## Density of states near the Fermi level and defect formation energy of zirconium vacancies in crystals that contain zirconium

Listed here are 14 zirconium vacancies in crystals that contain zirconium with their density of states near the Fermi level and defect formation energy. The values come from calculations with PBE, run in VASP.

| crystal | crystal structure | defect | DOS within 0.4 eV of the Fermi level (states/eV per atom) | defect formation energy (eV) |
|---|---|---|---|---|
| Zr2TiN3 | P-3m1 | Zr vacancy, cell of 23 atoms | 0.337 | 2.9 |
| ZrHfC2 | R-3m | Zr vacancy, cell of 27 atoms | 0.302 | 9.0 |
| ZrN | NiAs type | Zr vacancy, cell of 35 atoms | 0.286 | 4.1 |
| ZrAs | P6_3/mmc | Zr vacancy, cell of 31 atoms | 0.411 | 0.5 |
| Zr3TiN4 | P4/mmm | Zr vacancy (site 2 of 2), +0.75% biaxial strain in the (001) plane, cell of 31 atoms | 0.310 | 3.2 |
| Zr3NbC4 | R-3m | Zr vacancy (site 2 of 2), cell of 31 atoms | 0.320 | 8.8 |
| ZrHfCN | Pmn2_1 | Zr vacancy, cell of 31 atoms | 0.316 | 5.9 |
| Zr8CN7 | C2/m | Zr vacancy (site 4 of 4), cell of 31 atoms | 0.275 | 3.1 |
| ZrOs2 | P6_3/mmc | Zr vacancy, cell of 35 atoms | 0.945 | 2.7 |
| Zr3CN2 | C2/m | Zr vacancy (next to 2 C and 4 N), cell of 23 atoms | 0.203 | 4.8 |
| ScZr | P3m1 | Zr vacancy (site 5 of 5), cell of 39 atoms | 1.450 | 2.1 |
| ZrB2 | P6/mmm | Zr vacancy, cell of 23 atoms | 0.185 | 5.8 |
| Zr3O | R-3c | Zr vacancy, cell of 31 atoms | 0.721 | 0.9 |
| Zr | P6/mmm | Zr vacancy (14-fold site), cell of 35 atoms | 1.147 | 3.0 |

Crystals with a higher density of states near the Fermi level tend to have a lower defect formation energy. Compared with the Zr vacancy in Zr8CN7, the Zr vacancy in Zr3NbC4 has a higher density of states near the Fermi level, 0.320 states/eV per atom against 0.275 states/eV per atom. Even so, its defect formation energy of 8.8 eV is higher than that of the Zr vacancy in Zr8CN7, 3.1 eV.

Among the 6 crystals that contain nitrogen, the density of states near the Fermi level averages 0.288 states/eV per atom. The remaining crystals average 0.685 states/eV per atom. In this set the density of states near the Fermi level is highest for the Zr vacancy in ScZr (1.450 states/eV per atom) and lowest for the Zr vacancy in ZrB2 (0.185 states/eV per atom). Each defect is neutral, and its energy assumes that atoms are exchanged with the pure elements.